The table lists band gap, ionisation energy and electron affinity for 11 films that contain arsenic, calculated with LDA in VASP 6.6.1. The underlying structures come from a prior relaxation with r2SCAN.

\begin{tabular}{lrrrrr}
\hline
crystal & crystal structure & film & band gap (eV) & ionisation energy (eV) & electron affinity (eV) \\
\hline
YAsO4(110) & I4\_1/amd & 10.0 Å & 3.51 & 7.884 & 4.375 \\
B3AsP2(11-20) & P3m1 & 9.8 Å & 0.34 & 5.590 & 5.248 \\
AlInAs2(100) & Pmn2\_1 & 8.3 Å & 1.20 & 5.390 & 4.189 \\
Al2GaAs3(11-20) & P3m1 & 10.1 Å & 0.76 & 5.388 & 4.626 \\
CdGeAs2(110) & I-42d & 6.3 Å & 0.48 & 5.356 & 4.877 \\
Al3BiSbAs(11-20) & P3m1 & 4.3 Å & 1.49 & 5.339 & 3.853 \\
BAs(110) & zinc blende & 15.2 Å & 0.22 & 5.328 & 5.111 \\
ZnSnAsP(010) & Cc & 8.1 Å & 0.55 & 5.222 & 4.668 \\
GaInAs2(11-20) & R3m & 8.3 Å & 0.93 & 5.160 & 4.235 \\
Ga2In3As5(100) & Imm2 & 8.4 Å & 0.91 & 5.155 & 4.245 \\
GaAs(110) & zinc blende & 22.0 Å & 0.65 & 5.079 & 4.432 \\
\hline
\end{tabular}

The electron affinity and the band gap largely run against each other: a larger electron affinity usually comes with a smaller band gap. YAsO4(110) departs from this. Its electron affinity is larger than that of AlInAs2(100) (4.375 eV against 4.189 eV), yet its band gap is larger (3.51 eV against 1.20 eV). The band gap ranges from 0.22 eV for BAs(110) to 3.51 eV for YAsO4(110).